We ran LDA calculations in GPAW 26.7.0 on 8 crystals that contain beryllium, and what you see in the table are the resulting band gap, density and mean nearest-neighbour distance. You get the mean atomic mass straight from the formula, so it isn't a calculated result. With LDA, volumes usually come out slightly smaller than measured ones, which makes the densities slightly too high.

```
crystal,structure,band gap (eV),mean atomic mass (u),density (g/cm³),mean nearest-neighbour distance (Å)
Hf2Be2AlSb,P-6m2,0.0,87.29,9.266,2.449
BeTe,wurtzite,2.1,68.31,5.295,2.402
MnZn3Be3Co,P-4m2,0.0,42.13,6.855,2.381
BeGaCo2,Heusler,0.0,49.15,8.246,2.343
BeSe,wurtzite,3.0,43.99,4.434,2.201
BeS,zinc blende,2.8,20.54,2.459,2.081
BeS,wurtzite,3.3,20.54,2.454,2.080
BeO,wurtzite,7.7,12.51,3.066,1.637
```

Look at BeO 7.7 eV, BeS (wurtzite) 3.3 eV, BeSe 3.0 eV, BeTe 2.1 eV. Going down the group, the band gap falls every time. Now compare band gap with mean nearest-neighbour distance: crystals with a larger band gap mostly have a smaller mean nearest-neighbour distance. Against the trend, BeTe has a larger band gap than BeGaCo2, 2.1 eV against 0.0 eV, and a mean nearest-neighbour distance that is larger, 2.402 Å against 2.343 Å.